For this sheet I ran PBEsol calculations in Quantum ESPRESSO 7.5 on 7 crystals that contain copper. The table gives the resulting Poisson's ratio and elastic constant C12. The mean atomic mass is not a result of my calculations. It follows directly from the formula.

```
crystal                Poisson's ratio  C12 (GPa)  mean atomic mass (u)
GaCuSe2 (I-42d)                   0.31         59                  72.8
CuS2 (Pa-3)                       0.31         73                  42.6
Ti3Cu (Pm-3n)                     0.30         81                  51.8
CuGeP2 (I-42d)                    0.41         98                  49.5
AlCoCu (half-Heusler)             0.46        136                  49.8
CuPtMo6 (Pm-3)                    0.32        157                 104.3
CuAu7 (Fm-3m)                     0.42        164                 180.3
```

I find the highest elastic constant C12 for CuAu7 (164 GPa) and the lowest for GaCuSe2 (59 GPa). Crystals with a higher elastic constant C12 mostly have a higher Poisson's ratio as well. I note an exception in Ti3Cu and GaCuSe2: Ti3Cu has the higher elastic constant C12 (81 GPa, against 59 GPa for GaCuSe2), while its Poisson's ratio of 0.30 is lower than the 0.31 of GaCuSe2.